### Minimum direct gaps for crystals that contain phosphorus

The table lists minimum direct gaps for 10 crystals that contain phosphorus, calculated with TASK in GPAW. The calculations use structures relaxed earlier with r2SCAN. The mean atomic mass is not a calculated result. It follows from the formula.

```
crystal	structure	minimum direct gap (eV)	mean atomic mass (u)
AlP	P4_2/mnm	2.93	28.98
Ca3P4	Fdd2	1.61	34.88
Al4SbP3	Amm2	1.36	40.33
SrP2C	R-3m	1.61	40.39
AgP2	P2_1/c	1.18	56.61
AlIn2P3	Imm2	2.61	58.26
Zn2Ge2SbAsP2	P1	1.28	66.83
In2AsP	P3m1	1.14	83.88
In4SbP3	Amm2	0.54	84.25
In4BiP3	P-43m	0.47	95.15
```

Of the crystals listed, AlP has the largest minimum direct gap and In4BiP3 the smallest. The table shows a tendency toward a smaller minimum direct gap in crystals with a higher mean atomic mass. Compare AlIn2P3 and Al4SbP3: mean atomic mass 58.26 u against 40.33 u, minimum direct gap 2.61 eV against 1.36 eV. Here the higher mean atomic mass comes with a minimum direct gap that is larger. The 3 crystals that contain aluminium have a mean minimum direct gap of 2.30 eV, the others one of 1.12 eV.